The table lists the band gap and lattice parameter a of 12 crystals of space group I4/mcm that contain oxygen, as calculated with r2SCAN in VASP.

| crystal | band gap (eV) | a (Å) |
|---|---|---|
| CaSnO3 | 3.07 | 5.568 |
| SnPbO3 | 2.28 | 5.716 |
| BaZrO3 | 3.73 | 5.946 |
| VCdO3 | 0.00 | 5.310 |
| SrRuO3 | 0.00 | 5.523 |
| YScO3 | 3.44 | 5.591 |
| CaRuO3 | 0.00 | 5.391 |
| SrZrO3 | 4.20 | 5.778 |
| HfCdO3 | 1.74 | 5.610 |
| RuPbO3 | 0.00 | 5.548 |
| SrMoO3 | 0.00 | 5.624 |
| CaZrO3 | 4.29 | 5.662 |

Of all entries, BaZrO3 has the largest lattice parameter a, at 5.946 Å, while VCdO3 has the smallest, at 5.310 Å. Crystals with a larger band gap tend to have a larger lattice parameter a as well. Against the trend, a larger band gap is found for CaSnO3 than for SrMoO3 (3.07 eV and 0.00 eV), whereas the lattice parameter a of CaSnO3 is smaller: 5.568 Å, compared with 5.624 Å. The lattice parameter a is seen to rise at every step of the series CaZrO3 5.662 Å, SrZrO3 5.778 Å, BaZrO3 5.946 Å, in which a single element is replaced by the next one down its group. The mean lattice parameter a is 5.795 Å for the 3 crystals that contain zirconium and 5.542 Å for all others.